We ran PET-MAD-S 1.6 calculations in UPET 0.3.1 for 14 crystals of space group P4/nmm that contain nitrogen, and the table gives their maximum zone-centre phonon frequency without LO shift and lattice parameter c.

```json
[
  {"crystal": "ScHfN2", "max. phonon at Γ, no LO shift (cm⁻¹)": 528.86, "c (Å)": 9.022},
  {"crystal": "TiWN", "max. phonon at Γ, no LO shift (cm⁻¹)": 553.51, "c (Å)": 7.920},
  {"crystal": "VWN", "max. phonon at Γ, no LO shift (cm⁻¹)": 554.17, "c (Å)": 7.404},
  {"crystal": "VAlN", "max. phonon at Γ, no LO shift (cm⁻¹)": 576.43, "c (Å)": 7.885},
  {"crystal": "YInN2", "max. phonon at Γ, no LO shift (cm⁻¹)": 604.90, "c (Å)": 9.341},
  {"crystal": "AlMoN", "max. phonon at Γ, no LO shift (cm⁻¹)": 620.73, "c (Å)": 9.153},
  {"crystal": "NbCrN", "max. phonon at Γ, no LO shift (cm⁻¹)": 623.13, "c (Å)": 7.382},
  {"crystal": "TaAlN", "max. phonon at Γ, no LO shift (cm⁻¹)": 638.71, "c (Å)": 9.207},
  {"crystal": "TaRuN", "max. phonon at Γ, no LO shift (cm⁻¹)": 670.06, "c (Å)": 7.905},
  {"crystal": "RuWN", "max. phonon at Γ, no LO shift (cm⁻¹)": 683.78, "c (Å)": 8.826},
  {"crystal": "SrRuN2", "max. phonon at Γ, no LO shift (cm⁻¹)": 734.51, "c (Å)": 7.819},
  {"crystal": "TiSiN2", "max. phonon at Γ, no LO shift (cm⁻¹)": 795.34, "c (Å)": 8.416},
  {"crystal": "SrSiN2", "max. phonon at Γ, no LO shift (cm⁻¹)": 947.22, "c (Å)": 7.580},
  {"crystal": "CaPdBN", "max. phonon at Γ, no LO shift (cm⁻¹)": 1370.29, "c (Å)": 7.610}
]
```

CaPdBN tops the table in maximum zone-centre phonon frequency without LO shift with 1370.29 cm⁻¹, while ScHfN2 comes last with 528.86 cm⁻¹. Sorting the crystals by lattice parameter c leaves the maximum zone-centre phonon frequencies without LO shift without a clear trend. The lattice parameter c hardly differs between SrSiN2 and CaPdBN, at 7.580 Å and 7.610 Å, while the maximum zone-centre phonon frequency without LO shift is 947.22 cm⁻¹ for SrSiN2 and 1370.29 cm⁻¹ for CaPdBN.